The table below gives calculated values of the ionisation energy, surface energy, band gap and electron affinity for 12 films with (100) faces. All calculations used PBE as implemented in CP2K.

| crystal | crystal structure | film | ionisation energy (eV) | surface energy (J/m²) | band gap (eV) | electron affinity (eV) |
|---|---|---|---|---|---|---|
| SiGeO4(100) | C2 | 4.2 Å | 8.1 | 0.486 | 4.123 | 3.990 |
| SrCaTi2O6(100) | I-42m | 8.2 Å | 6.2 | 0.927 | 2.398 | 3.779 |
| TaNbO5(100) | Pmn2_1 | 5.8 Å | 6.2 | 0.634 | 2.344 | 3.837 |
| Al2GaInN4(100) | I-4 | 6.9 Å | 4.8 | 2.446 | 0.196 | 4.572 |
| HfTiO4(100) | Pmn2_1 | 3.9 Å | 7.7 | 0.418 | 4.246 | 3.455 |
| NaZnSb(100) | P4/nmm | 8.9 Å | 3.5 | 0.330 | 0.180 | 3.303 |
| LaTaSi2O8(100) | I-4m2 | 3.5 Å | 6.7 | 0.772 | 1.626 | 5.040 |
| ScAlN2(100) | C2/m | 13.1 Å | 4.1 | 1.056 | 1.068 | 3.068 |
| Sc4InN5(100) | I4/m | 7.2 Å | 3.9 | 1.427 | 1.655 | 2.246 |
| ZrO2(100) | P4_2/nmc | 16.3 Å | 5.8 | 1.152 | 3.387 | 2.400 |
| GaIn2As2P(100) | I-4m2 | 6.3 Å | 5.0 | 0.553 | 0.461 | 4.513 |
| CdHg4S5(100) | I-4m2 | 6.4 Å | 5.6 | 0.246 | 0.944 | 4.669 |

The band gap ranges from 0.180 eV for NaZnSb(100) to 4.246 eV for HfTiO4(100). Crystals with a higher ionisation energy tend to have a larger band gap as well. One departure from this trend involves LaTaSi2O8(100) and ZrO2(100): although the ionisation energy of LaTaSi2O8(100) is higher (6.7 eV versus 5.8 eV), its band gap, 1.626 eV, is smaller than that of ZrO2(100), 3.387 eV. The 6 crystals that contain oxygen have a mean band gap of 3.021 eV, compared with 0.751 eV for the rest.